The following formation energy and density of states near the Fermi level values were obtained from CP2K 2026.2 calculations with PBEsol. The set comprised 7 crystals that contain tungsten. The mean atomic mass column was taken from the formula, not from the calculations.

| crystal | structure | formation energy (eV/atom) | DOS within 0.2 eV of the Fermi level (states/eV per atom) | mean atomic mass (u) |
|---|---|---|---|---|
| WSeO6 | Pmm2 | -1.17 | 0.4 | 44.9 |
| ReWO6 | P4/mmm | -2.08 | 0.2 | 58.3 |
| WMoN2 | P-3m1 | -0.55 | 0.4 | 77.0 |
| Hf3W2N5 | R-3m | -1.31 | 0.4 | 97.3 |
| Ru6W | I4/mmm | 0.11 | 1.0 | 112.9 |
| W2Mo5 | C2/m | 0.00 | 0.6 | 121.1 |
| W2Mo3 | Fmmm | 0.00 | 0.5 | 131.1 |

A higher formation energy mostly went together with a higher density of states near the Fermi level.